### Calculated volume per atom and minimum direct gap of crystals that contain hafnium

We calculated the volume per atom and minimum direct gap of 7 crystals that contain hafnium with PBEsol, using VASP 6.6.1. The values are collected below.

| crystal | structure | volume per atom (Å³) | minimum direct gap (eV) |
|---|---|---|---|
| RbHfCu3Se4 | P-43m | 26.54 | 1.3 |
| ZrHfTiSiS8 | I-4 | 18.71 | 0.6 |
| BaMgZrHfO6 | Pmmm | 13.92 | 2.1 |
| Hf5SiN8 | R-3m | 12.20 | 1.2 |
| Ca2HfGeO6 | P4/mmm | 12.05 | 2.8 |
| HfTiO4 | Pnc2 | 11.13 | 3.2 |
| Hf2SiGeO8 | Pm | 10.47 | 2.6 |

The volume per atom mostly runs against the minimum direct gap. A crystal whose minimum direct gap is larger usually has a smaller volume per atom. The tendency does not hold for RbHfCu3Se4 and ZrHfTiSiS8. With a minimum direct gap of 1.3 eV against 0.6 eV, RbHfCu3Se4 still has a volume per atom of 26.54 Å³, which is larger than the 18.71 Å³ of ZrHfTiSiS8.

The 4 crystals that contain oxygen have a mean volume per atom of 11.89 Å³, the others one of 19.15 Å³. Across the table the volume per atom ranges from 10.47 Å³ for Hf2SiGeO8 to 26.54 Å³ for RbHfCu3Se4.